The table lists 11 crystals of four elements with their longitudinal speed of sound, Poisson's ratio and minimum optical phonon frequency. All values were calculated with PET-MAD-S 1.6+D3(BJ) in UPET 0.3.1.

| crystal | structure | longitudinal speed of sound (km/s) | Poisson's ratio | min. optical phonon at Γ (cm⁻¹) |
|---|---|---|---|---|
| ZnCdSb3I | Cc | 3.0 | 0.263 | 31.42 |
| Cd4HgTe3Se2 | R3m | 3.1 | 0.362 | 17.52 |
| Sc3Al4InN8 | R-3m | 9.6 | 0.200 | 172.17 |
| ZrTiPt2Si2 | Pmn2_1 | 5.3 | 0.287 | 75.72 |
| Mg2SiSnN4 | I-4 | 7.9 | 0.264 | 237.23 |
| GaIn2SbP2 | P3m1 | 4.4 | 0.295 | 27.75 |
| Sc2Al2GaN5 | R-3m | 9.7 | 0.210 | 113.91 |
| AlGaIn4As6 | Cm | 4.3 | 0.289 | 43.92 |
| Ga3In3Sb2As4 | Cm | 4.1 | 0.276 | 44.74 |
| Al3SbAsP | Imm2 | 5.7 | 0.265 | 75.23 |
| GaInAsN | P3m1 | 4.9 | 0.312 | 32.13 |

In general, a higher Poisson's ratio goes with a lower minimum optical phonon frequency. Compare ZrTiPt2Si2 with ZnCdSb3I. The Poisson's ratio is 0.287 for ZrTiPt2Si2 and 0.263 for ZnCdSb3I. The minimum optical phonon frequency is 75.72 cm⁻¹ for ZrTiPt2Si2 and 31.42 cm⁻¹ for ZnCdSb3I, so it is higher for the crystal with the higher Poisson's ratio. These calculations do not show whether all of these crystals can be made. Some exist only on paper.